## Calculated maximum gap near the Fermi level and maximum shift of a host atom for point defects in crystals that contain sulfur

The table lists the maximum gap near the Fermi level and maximum shift of a host atom of 8 point defects in crystals that contain sulfur, all calculated with PBEsol in the unnamed plane-wave code.

| crystal | crystal structure | defect | max. gap near the Fermi level (eV) | max. shift of a host atom (Å) |
|---|---|---|---|---|
| Na2PS3 | C2/m | P interstitial, cell of 37 atoms | 0.944 | 0.16 |
| PtSnTeSe2S | – | Se-on-Pt antisite, sheet, cell of 36 atoms | 1.026 | 0.20 |
| Zn2CdHgS4 | Cm | S vacancy (next to 3 Cd and 1 Zn), +1% biaxial strain in the (10-10) plane, cell of 31 atoms | 0.996 | 0.49 |
| SiS2 | I-42d | S-on-Si antisite, cell of 24 atoms | 0.883 | 0.49 |
| Zn2Cd3Se2S3 | R3m | S vacancy (next to 4 Cd), cell of 29 atoms | 0.848 | 0.60 |
| Cd5TeSe2S2 | I-4m2 | Se vacancy, cell of 29 atoms | 0.781 | 0.80 |
| Pb7Te5S2 | R-3m | S interstitial, cell of 43 atoms | 0.448 | 1.02 |
| Zr3HfS8 | P1 | F interstitial, cell of 25 atoms | 0.353 | 1.36 |

On the whole, the crystals with the larger maximum gap near the Fermi level have the smaller maximum shift of a host atom. The Se-on-Pt antisite in PtSnTeSe2S and the P interstitial in Na2PS3 break the tendency. The maximum gap near the Fermi level is larger for the Se-on-Pt antisite in PtSnTeSe2S (1.026 eV, against 0.944 eV), while the maximum shift of a host atom is larger for the Se-on-Pt antisite in PtSnTeSe2S (0.20 Å, against 0.16 Å). The F interstitial in Zr3HfS8 has the largest maximum shift of a host atom in the table, 1.36 Å, and the P interstitial in Na2PS3 has the smallest maximum shift of a host atom, 0.16 Å.